Volume per atom and Debye temperature of crystals that contain manganese

This section reports calculated values of the volume per atom and Debye temperature for 9 crystals that contain manganese. All calculations were carried out in UPET at the PET-OMat-S level.

```
crystal	structure	volume per atom (Å³)	elastic Debye temperature (K)
MnCrBiP	P3m1	17.459	259.4
MnAl5Co2AuPt	Pm	13.445	348.7
MnFe2Ni3	Pmma	11.334	426.8
V3Mn3Sn2	P-6m2	14.534	350.4
K2Na4MnCl8	I4/mmm	27.697	261.3
Ba2MnO3	C2/c	18.952	292.5
MnCo2Ni4Pd	Pmm2	11.616	432.9
Mn3Fe5	Cmm2	11.264	443.6
TiMnCo2	Heusler	12.496	488.7
```

Ordering the crystals by volume per atom shows that the Debye temperature mostly runs the other way. Those with a larger volume per atom usually have a lower Debye temperature. A counterexample is provided by TiMnCo2 and MnFe2Ni3. The former has the larger volume per atom, 12.496 Å³ as opposed to 11.334 Å³, but the higher Debye temperature, 488.7 K as opposed to 426.8 K. For the rest of the table the mean Debye temperature is 339.0 K, whereas for the 3 crystals that contain cobalt it is 423.4 K. Among the entries, TiMnCo2 has the highest Debye temperature, at 488.7 K, and MnCrBiP has the lowest Debye temperature, at 259.4 K.